All values of mean nearest-neighbour distance and surface energy in this table come from SevenNet-0 calculations performed with SevenNet on 10 films with (10-11) faces.

```
crystal,crystal structure,film,mean nearest-neighbour distance (Å),surface energy (J/m²)
BaCd2P2(10-11),P-3m1,6.9 Å,2.737,0.317
Gd2SeO2(10-11),P-3m1,9.0 Å,2.354,1.161
VB2(10-11),P6/mmm,15.6 Å,1.897,1.948
CaZn2Sb2(10-11),P-3m1,10.4 Å,2.771,0.275
Rh(10-11),hcp,4.2 Å,2.548,1.594
Al2O3(10-11),R-3c,4.0 Å,1.741,1.814
TiB2(10-11),P6/mmm,10.1 Å,1.923,2.569
Bi(10-11),R-3m,11.1 Å,3.081,0.184
TaN(10-11),P-62m,7.3 Å,2.046,1.476
AlCu4(10-11),R-3m,9.0 Å,2.478,1.214
```

In most cases, a larger mean nearest-neighbour distance goes together with a lower surface energy. This does not hold for Rh(10-11) compared with Gd2SeO2(10-11). With a larger mean nearest-neighbour distance, 2.548 Å versus 2.354 Å, Rh(10-11) nonetheless has a higher surface energy, 1.594 J/m² versus 1.161 J/m².